Computed electron affinity and minimum direct gap of films with (100) faces that contain oxygen

For 10 films with (100) faces that contain oxygen, the electron affinity and minimum direct gap listed in the table are results of calculations carried out with SIESTA at the RPBE level. The geometries entering these calculations stem from an earlier relaxation with PBEsol.

| crystal | crystal structure | film | electron affinity (eV) | minimum direct gap (eV) |
|---|---|---|---|---|
| Mg5ZnO6(100) | C2/m | 12.7 Å | 1.160 | 3.77 |
| Sr2MgB2O6(100) | C2/m | 3.9 Å | 0.476 | 3.07 |
| Nb2O5(100) | C2/m | 6.4 Å | 3.667 | 2.78 |
| HfTiO4(100) | C2/m | 10.1 Å | 3.278 | 2.58 |
| ZrO2(100) | P4_2/nmc | 5.4 Å | 1.745 | 2.57 |
| Ga2O3(100) | C2/m | 17.9 Å | 4.524 | 2.34 |
| SiO2(100) | P2_1 | 13.1 Å | 4.678 | 1.67 |
| LaCuSeO(100) | P4/nmm | 4.0 Å | 2.422 | 1.46 |
| AlIn2Cu3O6(100) | C2/m | 5.1 Å | 4.061 | 1.25 |
| TiGeO4(100) | Cmmm | 9.6 Å | 6.152 | 1.10 |

In most of these crystals a larger electron affinity is matched by a smaller minimum direct gap, although this holds as a tendency rather than a rule. One pair that goes against it is Nb2O5(100) and ZrO2(100). Although Nb2O5(100) has the larger electron affinity, 3.667 eV compared with 1.745 eV, its minimum direct gap of 2.78 eV is larger than the 2.57 eV of ZrO2(100).